Crystals of space group P6_3/mmc: density and volume per atom

For 9 crystals of space group P6_3/mmc I calculated density and volume per atom with PBE. The runs were done in VASP, and the results are in the table. Mean atomic mass comes from the formula alone, not from the calculations.

```
crystal  density (g/cm³)  mean atomic mass (u)  volume per atom (Å³)
Mg3S2                2.2                    27                  20.9
Ca3Nb                2.8                    53                  31.6
Sc4Al                3.0                    41                  23.2
ScS                  3.6                    39                  17.9
CsC                  3.9                    72                  30.8
Si3Sn2               5.0                    64                  21.4
HfC3                 8.1                    54                  11.0
Co2Te                8.2                    82                  16.5
ScHf2O2             10.4                    87                  13.8
```

The volume per atom of Ca3Nb is the largest in the set (31.6 Å³), and that of HfC3 is the smallest (11.0 Å³). In most cases, the crystal with the larger volume per atom has the lower density. Compare CsC with Mg3S2: volume per atom 30.8 Å³ against 20.9 Å³, so CsC has the larger volume per atom. Its density, 3.9 g/cm³, is still higher than the 2.2 g/cm³ of Mg3S2. Although the atoms of CsC take up more room than those of Mg3S2, they are heavier on average (72 u against 27 u). Since density is mean atomic mass divided by volume per atom, the heavier atoms give CsC the higher density. A further exception is Si3Sn2 against ScS. Si3Sn2 has 21.4 Å³ for volume per atom and ScS has 17.9 Å³, so Si3Sn2 has the larger volume per atom, while the density of Si3Sn2 (5.0 g/cm³) is higher than that of ScS (3.6 g/cm³). Why is Si3Sn2 denser than ScS with a larger volume per atom? The average atomic mass is 64 u for Si3Sn2 and 39 u for ScS, and density is that mass over the volume per atom. The mass term wins. With PBE, volumes are usually a bit larger than measured. The densities are a bit low as a result.